Computed volume per atom, band gap and lattice parameter c for a set of crystals of space group P-42m

Calculations with PW91 in VASP gave the volume per atom, band gap and lattice parameter c of the 6 crystals of space group P-42m shown below. The mean atomic mass follows directly from each formula and is not a calculated quantity.

| crystal | volume per atom (Å³) | mean atomic mass (u) | band gap (eV) | c (Å) |
|---|---|---|---|---|
| Al2InBN4 | 10.45 | 29.45 | 1.9 | 4.2987 |
| ScAl2GaN4 | 11.88 | 28.08 | 2.9 | 4.6024 |
| Al2GaInN4 | 12.13 | 36.82 | 1.8 | 4.5923 |
| ScAl2InN4 | 12.80 | 33.72 | 2.2 | 4.7838 |
| Al2InAsN4 | 13.07 | 37.47 | 0.0 | 4.8195 |
| YAl2InN4 | 13.62 | 39.21 | 1.3 | 4.9060 |

Where the volume per atom is larger, the lattice parameter c is mostly larger too. Compare Al2GaInN4 and ScAl2GaN4. The volume per atom is larger for Al2GaInN4 (12.13 Å³) than for ScAl2GaN4 (11.88 Å³), while the lattice parameter c is smaller for Al2GaInN4 (4.5923 Å) than for ScAl2GaN4 (4.6024 Å).

Some of these crystals exist only on paper. Calculations of this kind do not show which of them can be made.